Static permittivity and refractive index of crystals of space group I4_1/amd

For 9 crystals of space group I4_1/amd, the static permittivity and refractive index given here were computed at the PBEsol level using VASP 6.6.1.

```
crystal  static relative permittivity  long-wavelength refractive index
ZrSiO4                             13                               2.0
CrCdO4                             12                               2.2
HfSnO4                             27                               2.2
CeO2                               21                               2.4
YTaO4                              12                               2.0
SrCu2O2                            14                               2.5
CaCu2O2                            23                               2.6
ZrCO4                              14                               2.1
LiInS2                             34                               2.8
```

Crystals with a higher refractive index tend to have a higher static permittivity as well, although the trend is not without exceptions. SrCu2O2 and HfSnO4 run counter to this tendency. SrCu2O2 has the higher refractive index of the two, 2.5 against 2.2, but a lower static permittivity, 14 against 27.